## Crystals of three elements, calculated entropy at 298 K, effective hole mass and Debye temperature

The table lists entropy at 298 K, effective hole mass and Debye temperature for 9 crystals of three elements, calculated with PBEsol in VASP.

| crystal | structure | entropy at 298 K (J/(K·mol of atoms)) | hole mass (mₑ) | elastic Debye temperature (K) |
|---|---|---|---|---|
| Al3InN4 | Cm | 14 | 0.622 | 671.28 |
| LiNbO3 | R3c | 17 | 1.855 | 572.94 |
| Ca4SeS3 | Pm-3m | 30 | 0.438 | 420.49 |
| Al3InAs4 | Pm | 30 | 0.215 | 326.84 |
| Al4Sb3P | P-43m | 30 | 0.197 | 316.34 |
| NaCaP | P-62m | 30 | 0.438 | 440.66 |
| Al2InSb3 | Imm2 | 37 | 0.131 | 246.32 |
| ZnCdTe2 | R3m | 44 | 0.159 | 186.19 |
| CaPb3Te4 | Pm-3m | 51 | 0.110 | 188.18 |

The largest effective hole mass belongs to LiNbO3 (1.855 mₑ), the smallest effective hole mass to CaPb3Te4 (0.110 mₑ). On the whole, Debye temperature follows effective hole mass: the larger the effective hole mass, the higher the Debye temperature, with exceptions. LiNbO3 and Al3InN4 go against this: LiNbO3 has the larger effective hole mass (1.855 mₑ against 0.622 mₑ) but the lower Debye temperature (572.94 K against 671.28 K).